For 11 crystals that contain indium, the mean nearest-neighbour distance, formation energy and density were calculated with PBEsol in GPAW and are given in the table. Unlike the other values, the mean atomic mass is obtained from the formula alone.

```
crystal           mean atomic mass (u)  mean nearest-neighbour distance (Å)  formation energy (eV/atom)  density (g/cm³)
LiInAsCl (R3m)                    58.0                               2.5378                       -0.86              3.7
GaInS2 (I222)                     62.2                               2.5423                       -0.47              4.7
ZnInAgTe3 (Cm)                   111.8                               2.6615                       -0.27              6.0
InCuAgPd (P3m1)                   98.2                               2.6830                       -0.01             10.1
InAg6Sn (P-6m2)                  110.1                               2.9094                       -0.06             10.2
In5CuSe8 (P-42m)                  90.7                               2.5264                       -0.47              5.6
InSb (I-4m2)                     118.3                               2.9992                       -0.02              7.4
InAuSe2 (P3m1)                   117.4                               2.5792                       -0.21              7.1
LiInPI (R3m)                      69.9                               2.6990                       -0.58              4.8
AlIn2PN2 (Cm)                     52.6                               2.0805                       -0.25              5.2
In2Ag3Au (P-6m2)                 125.0                               2.7630                       -0.10             11.2
```

- The largest mean nearest-neighbour distance in the table is found for InSb (2.9992 Å), the smallest for AlIn2PN2 (2.0805 Å).
- Where the mean atomic mass is higher, the mean nearest-neighbour distance is usually larger too.
- This does not hold for InAuSe2 and LiInPI. The mean atomic mass of InAuSe2 is higher, 117.4 u against 69.9 u, while its mean nearest-neighbour distance is smaller, 2.5792 Å against 2.6990 Å.